Films that contain sulfur: ionisation energy, electron affinity and minimum direct gap

Each row is one of 10 films that contain sulfur. The columns give ionisation energy, electron affinity and minimum direct gap. Every value was calculated with PBE, using GPAW 26.7.0.

| crystal | crystal structure | film | ionisation energy (eV) | electron affinity (eV) | minimum direct gap (eV) |
|---|---|---|---|---|---|
| Zn2SeS(010) | Pmc2_1 | 13.7 Å | 5.70 | 4.04 | 1.7 |
| ZnCdHg2S4(010) | Cm | 10.3 Å | 5.80 | 4.68 | 1.1 |
| Si5S8O2(110) | – | 10 Å, O at the surface | 7.48 | 4.38 | 3.1 |
| In2TeS(100) | Pmn2_1 | 6.4 Å | 5.35 | 4.89 | 0.5 |
| Ag2SO4(001) | Fddd | 9.2 Å | 6.38 | 4.90 | 1.5 |
| Pb6SeS5(010) | C2/m | 12.8 Å | 4.60 | 3.48 | 1.1 |
| SnS2(110) | Fd-3m | 5.3 Å | 5.66 | 4.56 | 1.2 |
| SbAsTe2S(010) | C2/m | 8.1 Å | 4.62 | 3.61 | 1.2 |
| Hf2SO3(100) | – | 10 Å, S at the surface | 6.56 | 5.04 | 1.6 |
| TiCu4S4(001) | I-42m | 10.7 Å | 5.57 | 4.66 | 1.3 |

Si5S8O2(110) has the highest ionisation energy in the table: 7.48 eV. Pb6SeS5(010) has the lowest: 4.60 eV. The trend is positive. A higher ionisation energy usually comes with a larger minimum direct gap. Compare ZnCdHg2S4(010) with TiCu4S4(001). The ionisation energy of ZnCdHg2S4(010) is higher, at 5.80 eV against 5.57 eV. The minimum direct gap of ZnCdHg2S4(010) is smaller, at 1.1 eV against 1.3 eV. This breaks the trend.